# Crystals of space group R-3 and their transverse speed of sound, volume per atom and density

This table covers 17 crystals of space group R-3. It shows the transverse speed of sound, volume per atom and density of each. The values were computed with PET-OMat-S, using UPET.

\begin{tabular}{lrrr}
\hline
crystal & transverse speed of sound (km/s) & volume per atom (Å³) & density (g/cm³) \\
\hline
Li2TaPO6 & 4.638 & 9.117 & 5.861 \\
NbAl10Mo & 4.490 & 15.842 & 4.006 \\
MgGeO3 & 4.359 & 10.102 & 4.765 \\
Li2TaAsO6 & 4.278 & 9.887 & 6.143 \\
LiAlC2O6 & 4.126 & 9.014 & 2.836 \\
Li2TaSbO6 & 3.984 & 10.796 & 6.346 \\
La2AlFeO6 & 3.717 & 11.532 & 6.575 \\
HfNiO3 & 3.025 & 11.503 & 8.233 \\
KSbN2O8 & 3.008 & 12.320 & 3.559 \\
Ba2NiB6O12 & 2.979 & 11.829 & 3.945 \\
CaLi3MnAs3 & 2.415 & 19.766 & 3.577 \\
Li3SbSe3 & 2.114 & 23.422 & 3.844 \\
MgHfSe3 & 2.049 & 24.315 & 6.006 \\
MgSnSe3 & 1.986 & 25.363 & 4.975 \\
NiCu5Sn6 & 1.979 & 18.986 & 7.935 \\
HfZnO3 & 1.892 & 11.870 & 8.166 \\
VCrTe3 & 1.887 & 24.658 & 6.542 \\
\hline
\end{tabular}

The volume per atom mostly falls as the transverse speed of sound grows. A few crystals may break this pattern. NbAl10Mo and HfNiO3 go against this tendency. NbAl10Mo has the higher transverse speed of sound, 4.490 km/s against 3.025 km/s. Yet its volume per atom is larger, 15.842 Å³ against 11.503 Å³. CaLi3MnAs3 and HfZnO3 are also an exception. CaLi3MnAs3 has the higher transverse speed of sound, with 2.415 km/s against 1.892 km/s. Yet its volume per atom is larger, with 19.766 Å³ against 11.870 Å³. In the series Li2TaPO6 4.638 km/s, Li2TaAsO6 4.278 km/s, Li2TaSbO6 3.984 km/s, one element moves down its group. The transverse speed of sound decreases every time.